Mean nearest-neighbour distance, density and formation energy of crystals of space group Pm

This exercise uses 12 crystals of space group Pm. Their mean nearest-neighbour distance, density and formation energy come from calculations with LDA in Quantum ESPRESSO 7.5.

| crystal | mean nearest-neighbour distance (Å) | density (g/cm³) | formation energy (eV/atom) |
|---|---|---|---|
| NbSiC2 | 1.9188 | 5.1 | 0.10 |
| TiNi2PtSi4 | 2.3584 | 7.4 | -0.51 |
| ZrHfNi2Si4 | 2.4201 | 7.6 | -0.69 |
| FeCo2NiB4 | 1.9324 | 7.7 | -0.47 |
| TaSiC2 | 1.9192 | 8.2 | 0.06 |
| NiPdSiGe | 2.3340 | 8.2 | -0.52 |
| WSiC2 | 1.9017 | 8.7 | 0.30 |
| Zr3Hf3C2N2 | 2.2313 | 10.2 | -1.31 |
| NiPt2IrSi4 | 2.3588 | 11.4 | -0.71 |
| V2W3C2N3 | 2.1070 | 12.8 | -0.84 |
| Nb2W3C2N3 | 2.1723 | 13.1 | -0.84 |
| Ta2W3C2N3 | 2.1769 | 15.9 | -0.84 |

As a rule, the density is lower in the crystals whose formation energy is higher. The rule is not strict. Not every pair follows the trend. Take WSiC2 and TiNi2PtSi4, with a formation energy of 0.30 eV/atom and -0.51 eV/atom. The density values are 8.7 g/cm³ and 7.4 g/cm³. So the density of WSiC2 is higher, against the trend. WSiC2 has the highest formation energy in the table, 0.30 eV/atom. The lowest formation energy belongs to Zr3Hf3C2N2, with -1.31 eV/atom.